# Computed elastic constant C11 and bulk modulus for crystals of three elements

The table below collects the elastic constant C11 and bulk modulus for 11 crystals of three elements, computed with WC in SIESTA 5.4.2.

```
crystal      structure  C11 (GPa)  bulk modulus (GPa)
Sc2GaN3         I4/mmm      417.4                 206
NbFeSb    half-Heusler      337.1                 182
Ta2Al3Co          R-3m      335.4                 186
Y2GaN3          I4/mmm      305.8                 161
MgGeN2             R3m      234.3                 128
LaCuO2        P6_3/mmc      169.8                 115
Mg3SeO2          P-3m1      165.0                 107
RbYS2             R-3m       91.7                  46
LiPdSn2        Heusler       90.3                  79
AgInTe2          I-42d       53.7                  44
In2HgTe4         I-42m       45.0                  33
```

Most of the time, the crystal with the higher elastic constant C11 is also the one with the higher bulk modulus. One exception is NbFeSb against Ta2Al3Co: NbFeSb has the higher elastic constant C11 (337.1 GPa against 335.4 GPa), yet its bulk modulus is lower, 182 GPa against 186 GPa. Of all the crystals here, Sc2GaN3 gives the highest elastic constant C11, 417.4 GPa, and In2HgTe4 the lowest elastic constant C11, 45.0 GPa.